# Density and volume per atom in a set of crystals that contain thallium

Using VASP with PBE, the density and volume per atom of 11 crystals that contain thallium were calculated, and they are listed in the following table. The mean atomic mass is taken from the formula, so it is not an output of the calculations.

| crystal | structure | density (g/cm³) | mean atomic mass (u) | volume per atom (Å³) |
|---|---|---|---|---|
| TlS2 | P4/mmm | 6.2 | 90 | 24.07 |
| Tl2I | rutile | 5.8 | 179 | 50.78 |
| Ga2Tl | P6_3/mmc | 8.0 | 115 | 23.69 |
| TaTlO2 | P6/mmm | 9.6 | 104 | 18.03 |
| TlB | rock salt | 10.3 | 108 | 17.41 |
| ZrTlF3 | P4bm | 6.8 | 71 | 17.24 |
| Tl2Re | P4/mmm | 13.7 | 198 | 24.11 |
| Tl3ICl2 | P3m1 | 5.9 | 135 | 37.80 |
| LuTlAu4 | P4/mmm | 11.4 | 195 | 28.45 |
| Tl2H | R-3m | 9.5 | 137 | 23.95 |
| GaTl | rock salt | 8.4 | 137 | 26.96 |

The volume per atom ranges from 17.24 Å³ for ZrTlF3 to 50.78 Å³ for Tl2I. Crystals with a larger volume per atom mostly have a higher mean atomic mass as well. Tl3ICl2 and Tl2Re break the pattern. The volume per atom is 37.80 Å³ for Tl3ICl2 and 24.11 Å³ for Tl2Re, yet the mean atomic mass of Tl3ICl2, 135 u, is lower than the 198 u of Tl2Re.